### Mean nearest-neighbour distance, band gap and density: calculated values for crystals that contain sodium

The table lists the mean nearest-neighbour distance, band gap and density of 16 crystals that contain sodium, calculated with PBEsol in VASP. Unlike the calculated properties, the mean atomic mass requires nothing beyond the formula.

```
crystal,structure,mean nearest-neighbour distance (Å),mean atomic mass (u),band gap (eV),density (g/cm³)
NaInPtPb,F-43m,2.98,135.02,0.0,11.03
Ba2NaTlI6,P4/mmm,3.57,126.34,2.4,3.63
CsBaNa4,P-6m2,3.86,60.37,0.0,2.11
KNa3Al2In2,P-4m2,3.13,48.96,0.0,3.38
Na3AsSe2S2,P2_1,2.49,45.74,0.8,3.32
BaNa2SiS4,I-42m,2.41,42.45,2.9,2.94
NaZr2InO6,P4/mmm,2.19,41.63,0.0,5.11
Na2AlInCl6,P4/mmm,2.68,40.05,0.0,2.39
NaMo2O4,spinel,2.08,39.84,0.0,5.44
Na6CdCl8,Fm-3m,2.72,35.60,4.1,2.53
NaLaTi2O6,P4/mmm,2.08,35.36,1.9,5.08
NaMoO3,R-3c,2.06,33.39,0.0,4.85
NaAgO4,P2/m,1.67,32.48,0.0,4.45
Na3Al2AgB2S8,C2,2.16,31.81,2.5,2.80
NaCaSiHO4,P2_1,1.63,19.52,4.6,2.80
Na3LiAl4O8,C2,1.87,19.49,3.8,2.66
```

The mean nearest-neighbour distance ranges from 1.63 Å for NaCaSiHO4 to 3.86 Å for CsBaNa4. Crystals with a larger mean nearest-neighbour distance tend to have a higher mean atomic mass. Na6CdCl8 and BaNa2SiS4 run against this tendency. Although the mean nearest-neighbour distance of Na6CdCl8 is larger, 2.72 Å as against 2.41 Å, its mean atomic mass (35.60 u) is lower than that of BaNa2SiS4 (42.45 u). Likewise, CsBaNa4 has a larger mean nearest-neighbour distance than NaInPtPb (3.86 Å versus 2.98 Å), while the mean atomic mass of CsBaNa4 is lower (60.37 u versus 135.02 u).